**Computed shear modulus, mean nearest-neighbour distance, maximum zone-centre phonon frequency without LO shift and bulk modulus for crystals of space group Cm**

For 10 crystals of space group Cm, the shear modulus, mean nearest-neighbour distance, maximum zone-centre phonon frequency without LO shift and bulk modulus were calculated with MACE-MPA-0 using MACE, and the results are collected below.

```json
[
  {"crystal": "Ge7SnPb4", "shear modulus (GPa)": 13, "mean nearest-neighbour distance (Å)": 2.60, "max. phonon at Γ, no LO shift (cm⁻¹)": 213.4, "bulk modulus (GPa)": 36.6},
  {"crystal": "Cu2GeSe3", "shear modulus (GPa)": 16, "mean nearest-neighbour distance (Å)": 2.39, "max. phonon at Γ, no LO shift (cm⁻¹)": 240.7, "bulk modulus (GPa)": 52.3},
  {"crystal": "MgZn2CdSe4", "shear modulus (GPa)": 19, "mean nearest-neighbour distance (Å)": 2.53, "max. phonon at Γ, no LO shift (cm⁻¹)": 266.7, "bulk modulus (GPa)": 47.7},
  {"crystal": "In2Ni3Au2", "shear modulus (GPa)": 23, "mean nearest-neighbour distance (Å)": 2.55, "max. phonon at Γ, no LO shift (cm⁻¹)": 199.9, "bulk modulus (GPa)": 90.5},
  {"crystal": "Ca2ZnCdO4", "shear modulus (GPa)": 25, "mean nearest-neighbour distance (Å)": 2.13, "max. phonon at Γ, no LO shift (cm⁻¹)": 495.4, "bulk modulus (GPa)": 83.6},
  {"crystal": "Pd3Rh3Bi5Sb", "shear modulus (GPa)": 31, "mean nearest-neighbour distance (Å)": 2.77, "max. phonon at Γ, no LO shift (cm⁻¹)": 156.6, "bulk modulus (GPa)": 95.9},
  {"crystal": "Ga6AsP5", "shear modulus (GPa)": 35, "mean nearest-neighbour distance (Å)": 2.33, "max. phonon at Γ, no LO shift (cm⁻¹)": 401.5, "bulk modulus (GPa)": 74.6},
  {"crystal": "GdSc3O6", "shear modulus (GPa)": 38, "mean nearest-neighbour distance (Å)": 2.03, "max. phonon at Γ, no LO shift (cm⁻¹)": 631.5, "bulk modulus (GPa)": 111.3},
  {"crystal": "Ba3HfTi2O9", "shear modulus (GPa)": 50, "mean nearest-neighbour distance (Å)": 2.12, "max. phonon at Γ, no LO shift (cm⁻¹)": 759.8, "bulk modulus (GPa)": 104.2},
  {"crystal": "W4MoC5", "shear modulus (GPa)": 233, "mean nearest-neighbour distance (Å)": 2.19, "max. phonon at Γ, no LO shift (cm⁻¹)": 616.9, "bulk modulus (GPa)": 465.5}
]
```

Crystals with a higher maximum zone-centre phonon frequency without LO shift tend to have a smaller mean nearest-neighbour distance. Ge7SnPb4 runs against this trend: its maximum zone-centre phonon frequency without LO shift is higher than that of In2Ni3Au2 (213.4 cm⁻¹ against 199.9 cm⁻¹), yet its mean nearest-neighbour distance is larger (2.60 Å against 2.55 Å). Of all entries, Pd3Rh3Bi5Sb has the largest mean nearest-neighbour distance, at 2.77 Å, and GdSc3O6 the smallest mean nearest-neighbour distance, at 2.03 Å.